PBE calculations in GPAW 26.7.0 supply the volume per atom, density of states near the Fermi level and density for the 10 crystals of two elements of this table. Mean atomic masses come from the chemical formulas, not from the calculations.

| crystal | structure | volume per atom (Å³) | DOS within 0.2 eV of the Fermi level (states/eV per atom) | density (g/cm³) | mean atomic mass (u) |
|---|---|---|---|---|---|
| TiSi2 | Fddd | 14.2 | 0.37 | 4.050 | 34.7 |
| Mo5As4 | I4/m | 17.1 | 0.48 | 8.406 | 86.6 |
| ScC2 | P6/mmm | 8.4 | 0.35 | 4.558 | 23.0 |
| Zn7Cu3 | C2 | 13.7 | 0.25 | 7.869 | 64.8 |
| VPd3 | I4/mmm | 14.7 | 0.99 | 10.432 | 92.6 |
| ReB4 | Immm | 8.4 | 0.21 | 9.052 | 45.9 |
| FeO | rock salt | 10.1 | 0.65 | 5.933 | 35.9 |
| ZrV2 | cubic Laves | 16.6 | 2.11 | 6.440 | 64.4 |
| Mn2P | P-62m | 11.7 | 0.88 | 6.685 | 46.9 |
| Al2Pt | antifluorite | 17.6 | 0.40 | 7.846 | 83.0 |

At 10.432 g/cm³, the density of VPd3 is the highest in the table. That of TiSi2, at 4.050 g/cm³, is the lowest. A higher density mostly goes with a higher mean atomic mass.

One exception is ReB4. It has a higher density than Al2Pt, 9.052 g/cm³ against 7.846 g/cm³, but a lower mean atomic mass, 45.9 u against 83.0 u. Density equals the mean atomic mass divided by the volume per atom. For Al2Pt the volume per atom is 17.6 Å³, against 8.4 Å³ for ReB4, which outweighs its heavier atoms and makes Al2Pt the less dense crystal.